Crystals of space group Imm2: band gap and density

We take 7 crystals of space group Imm2 and compare their band gap and density, calculated with PW91 using VASP 6.6.1.

| crystal | band gap (eV) | density (g/cm³) |
|---|---|---|
| NaLiC2 | 3.50 | 1.445 |
| K2TaNbO6 | 1.98 | 5.574 |
| Al2GaSb2As | 0.43 | 4.386 |
| AlGa2P2N | 0.38 | 3.919 |
| ScNbFe2Mo2 | 0.00 | 7.935 |
| AlGa2As2N | 0.00 | 4.890 |
| CoNiPtSi6 | 0.00 | 6.263 |

The density spans from NaLiC2, at 1.445 g/cm³, to ScNbFe2Mo2, at 7.935 g/cm³. As the band gap goes up, the density mostly goes down. Compare K2TaNbO6 and AlGa2P2N. The band gap of K2TaNbO6 is larger (1.98 eV against 0.38 eV), but its density is higher (5.574 g/cm³ against 3.919 g/cm³).